The table lists the outward shift of the neighbours, defect formation energy and maximum shift of a host atom of 17 point defects in crystals that contain arsenic, calculated with LDA in VASP 6.6.1.

```
crystal       crystal structure                                                                       defect  mean outward shift of neighbours (Å)  defect formation energy (eV)  max. shift of a host atom (Å)
Sc2ZrAs2Se2                Pmmm                            Se-on-As antisite (4-fold site), cell of 28 atoms                                   0.0                         -1.43                          0.029
In2Pt10AsP                 Pmmm                                          As-on-In antisite, cell of 28 atoms                                   0.0                          1.92                          0.035
Al4AsP3                    Amm2  P-on-As antisite, −1.2% biaxial strain in the (001) plane, cell of 32 atoms                                  -0.1                         -0.35                          0.061
AlGa2AsP2                  P3m1                                           P-on-As antisite, cell of 24 atoms                                  -0.1                         -0.32                          0.063
AlGaIn2SbAs3                 Pm                  As-on-In antisite (next to 2 As and 2 Sb), cell of 32 atoms                                   0.0                          1.24                          0.087
KFe2As2                  I4/mmm                                                  K vacancy, cell of 24 atoms                                   0.0                          1.94                          0.093
AlGaInAs3                  Pmm2                            Ga-on-In antisite (site 2 of 2), cell of 24 atoms                                  -0.1                         -0.13                          0.142
Ga2SbAs                   P-4m2                                  Ga vacancy (next to 4 As), cell of 23 atoms                                  -0.2                          3.07                          0.243
Ga5InSbAs5                 P3m1                            Sb-on-Ga antisite (site 5 of 5), cell of 36 atoms                                   0.3                          1.95                          0.292
SbAsTe2S                      –                     Sb-on-Te antisite (3-fold site), sheet, cell of 35 atoms                                  -0.2                          0.64                          0.311
Ga3As2P                    P3m1                                    P vacancy (site 2 of 2), cell of 35 atoms                                  -0.2                          3.35                          0.392
Ga3AsP2                   I-4m2                                                 As vacancy, cell of 29 atoms                                  -0.4                          3.06                          0.434
Al6As5P                    P3m1                                   As vacancy (site 1 of 5), cell of 35 atoms                                  -0.3                          3.90                          0.455
AlGaIn4As6                   Cm                                   In vacancy (site 1 of 4), cell of 35 atoms                                  -0.4                          3.18                          0.462
VCd2AsO7                     Cm                                    O vacancy (site 3 of 5), cell of 32 atoms                                  -0.1                          4.64                          0.592
Li6SbAs                    R-3m                   Li vacancy (next to 1 As, 4 Li and 3 Sb), cell of 31 atoms                                  -0.3                          1.00                          0.810
Al2In2As3P                  R3m                                                  P vacancy, cell of 31 atoms                                  -0.1                          3.14                          0.898
```

No crystal in the table exceeds the P vacancy in Al2In2As3P in maximum shift of a host atom, at 0.898 Å, and none falls below the Se-on-As antisite in Sc2ZrAs2Se2, at 0.029 Å. Ordered by defect formation energy, the crystals fall roughly into the same order of maximum shift of a host atom. Compared with the Li vacancy in Li6SbAs, the Ga vacancy in Ga2SbAs has a higher defect formation energy (3.07 eV against 1.00 eV) but a smaller maximum shift of a host atom (0.243 Å against 0.810 Å), contrary to the trend. With a defect formation energy of 3.18 eV, the In vacancy in AlGaIn4As6 nearly matches the P vacancy in Al2In2As3P at 3.14 eV, yet the maximum shift of a host atom differs markedly, 0.462 Å against 0.898 Å.

The defects are neutral, and their energies refer to atoms exchanged with the pure elements.